Table of net spin moments per atom for 17 crystals of space group Cm. The calculations were done in the unnamed plane-wave code with r2SCAN. All geometries had been relaxed with PBE before this step. The column for mean atomic mass is just taken from the formula, no calculation involved.

```
crystal     mean atomic mass (u)  net moment per atom (μB)
Fe2CoNi2                   57.60                      1.78
FeNiPt                    103.21                      1.42
Nb3Co5Ni3                  68.13                      0.39
TiV3O8                     27.39                      0.25
MgCuO2                     29.96                      0.25
Nb3Co3Ni5                  68.09                      0.20
TiVO4                      27.13                      0.17
FeCoNi4B6                  34.53                      0.11
Ti2Nb3VN6                  42.45                      0.10
Co5Ru3Si8                  51.41                      0.10
Zn4CdCuO6                  44.46                      0.08
Ti3VO8                     26.88                      0.08
Al3In2CuO8                 35.87                      0.01
Mn2PI                      66.94                      0.00
VCrCd2Pt2                 119.65                      0.00
MnCrCd2Pt2                120.32                      0.00
Mn2PCl                     44.08                      0.00
```

Sorting by mean atomic mass leaves the net spin moment per atom column without any clear trend.